Calculated volume per atom, density and c-axis lattice thermal conductivity at 300 K for 10 crystals that contain sulfur (PET-OMAD-S, UPET 0.3.1). The mean atomic mass is not a calculated result but follows from the formula.

| crystal | volume per atom (Å³) | density (g/cm³) | mean atomic mass (u) | c-axis lattice thermal conductivity at 300 K (W/(m K)) |
|---|---|---|---|---|
| YTlS2 (R-3m) | 25.035 | 5.9 | 89.35 | 1.1 |
| Cd3HgS4 (P3m1) | 24.890 | 5.6 | 83.26 | 2.3 |
| ZnCu2PbS4 (I-4) | 20.150 | 5.4 | 65.99 | 5.2 |
| MgZn3Se2S2 (P3m1) | 21.588 | 4.3 | 55.31 | 7.4 |
| Zn2InCuS4 (I-42m) | 19.969 | 4.5 | 54.67 | 14.2 |
| MgCdS2 (P-4m2) | 23.590 | 3.5 | 50.21 | 7.5 |
| ZnCu2GeS4 (I-4) | 18.173 | 4.5 | 49.17 | 9.6 |
| Be2TeS (P-4m2) | 17.939 | 4.1 | 44.42 | 38.4 |
| ZnCu2SiS4 (I-4) | 17.553 | 4.1 | 43.60 | 7.7 |
| Ca2MgS3 (P-3m1) | 20.585 | 2.7 | 33.44 | 11.5 |

- Be2TeS has the highest c-axis lattice thermal conductivity at 300 K, at 38.4 W/(m K). YTlS2 has the lowest, at 1.1 W/(m K).
- Where the c-axis lattice thermal conductivity at 300 K is higher, the mean atomic mass tends to be lower.
- Compare Zn2InCuS4 with ZnCu2SiS4: Zn2InCuS4 has the higher c-axis lattice thermal conductivity at 300 K (14.2 W/(m K) against 7.7 W/(m K)) but the higher mean atomic mass (54.67 u against 43.60 u).

Caution: some of these crystals exist only on paper, and the calculations cannot tell which of them can be made.